The table lists bulk modulus, maximum zone-centre phonon frequency without LO shift and volume per atom for 12 crystals of four elements, calculated with MACE-MPA-0 in MACE 0.3.16.

\begin{tabular}{lrrrr}
\hline
crystal & structure & bulk modulus (GPa) & max. phonon at Γ, no LO shift (cm⁻¹) & volume per atom (Å³) \\
\hline
PtSnPbC & P3m1 & 63.68 & 491.53 & 21.515 \\
Cd2AgCCl & P4/mmm & 67.19 & 475.00 & 19.275 \\
Mn3Al3IrSn & P-6m2 & 102.12 & 289.86 & 14.502 \\
CoNi6PtSi4 & Pm & 185.77 & 370.12 & 11.414 \\
TaSi5SnC5 & Cm & 158.41 & 744.44 & 12.744 \\
SrCa2Cu3O6 & Cmmm & 122.12 & 539.73 & 12.567 \\
Sr2TiZnO6 & P4/mmm & 118.70 & 601.05 & 12.510 \\
LuTiSeO6 & P312 & 141.91 & 645.46 & 12.007 \\
TiNbCo9W & P4mm & 221.74 & 276.02 & 11.887 \\
Al2Ga3InP6 & Cm & 82.96 & 428.40 & 21.794 \\
Zr2Hf3TiN6 & C2/m & 269.87 & 515.26 & 11.586 \\
MgTi4CdO8 & F-43m & 156.93 & 606.53 & 11.695 \\
\hline
\end{tabular}

The volume per atom is largest for Al2Ga3InP6 at 21.794 Å³ and smallest for CoNi6PtSi4 at 11.414 Å³. As a rule, the entries with larger volumes per atom show lower bulk moduli. TaSi5SnC5 and Sr2TiZnO6 go against this: TaSi5SnC5 has the larger volume per atom (12.744 Å³ against 12.510 Å³), yet its bulk modulus is higher, 158.41 GPa against 118.70 GPa.